Let me start with what is in the table: 12 films with (110) faces and their ionisation energy and electron affinity, each value from a GPAW calculation with HSE06@PBE. These calculations start from structures relaxed earlier with another method, namely r2SCAN.

```
crystal          crystal structure             film  ionisation energy (eV)  electron affinity (eV)
HfMoN2O2(110)                 C2/m            7.5 Å                   7.407                    4.19
SiO2(110)                   C222_1            8.8 Å                   8.338                    3.68
ZnSe(110)              zinc blende           10.0 Å                   6.340                    3.58
MgPb2Te2Se(110)               I4mm            9.4 Å                   4.755                    3.57
Zn2CdS3(110)                Cmc2_1            5.8 Å                   6.806                    3.41
ZnS(110)               zinc blende           11.6 Å                   6.872                    3.34
Cs2Te3(110)                 Cmc2_1           20.6 Å                   4.433                    3.11
ZnTe(110)              zinc blende            8.6 Å                   5.687                    3.04
SiGe(110)              zinc blende  5.9 Å, H-capped                   5.033                    2.87
AlN(110)               zinc blende            7.8 Å                   6.359                    2.75
LiCl(110)                rock salt            3.6 Å                   8.017                    1.56
Rb2SiF6(110)                 Fm-3m            5.9 Å                   9.795                    1.16
```

Of all the crystals here, HfMoN2O2(110) gives the largest electron affinity, 4.19 eV, and Rb2SiF6(110) the smallest electron affinity, 1.16 eV. Here the electron affinity doesn't say much about the ionisation energy, and the two don't line up in any clear way.